The table below gives the electron affinity, band gap, surface energy and mean nearest-neighbour distance of 9 films with (001) faces that contain sulfur, all calculated with r2SCAN in VASP 6.6.1.

```
crystal         crystal structure    film  electron affinity (eV)  band gap (eV)  surface energy (J/m²)  mean nearest-neighbour distance (Å)
CaSO4(001)                   Cmcm  10.5 Å                    1.15            6.3                    0.4                                1.616
CsGaS2(001)                  C2/c   8.3 Å                    2.36            3.2                    0.4                                2.541
PbS(001)                rock salt   5.9 Å                    2.55            2.1                    0.1                                2.659
ZnS(001)                 P4_2/mnm  11.4 Å                    3.34            3.0                    0.6                                2.269
Cu2S(001)                P4_32_12   7.8 Å                    3.48            1.2                    0.5                                2.214
AgPbAsS3(001)              P2_1/c   7.2 Å                    3.67            1.6                    0.3                                2.406
Na3SbS4(001)                I-43m   7.1 Å                    3.99            2.7                    0.3                                2.545
Pb4TeSe2S(001)               C2/m  21.3 Å                    4.31            0.9                    0.4                                2.915
SnS2(001)                   Fd-3m   7.8 Å                    4.85            1.4                    0.4                                2.516
```

At one end of the range stands CaSO4(001), with a band gap of 6.3 eV. At the other stands Pb4TeSe2S(001), with 0.9 eV. There is a general tendency for the band gap to be smaller in crystals with a larger electron affinity. The tendency does not hold for Na3SbS4(001) and Cu2S(001). With an electron affinity of 3.99 eV, Na3SbS4(001) exceeds Cu2S(001) (3.48 eV), while its band gap of 2.7 eV is larger than the 1.2 eV of Cu2S(001). The 3 crystals that contain lead have a mean band gap of 1.5 eV, against 3.0 eV for the others.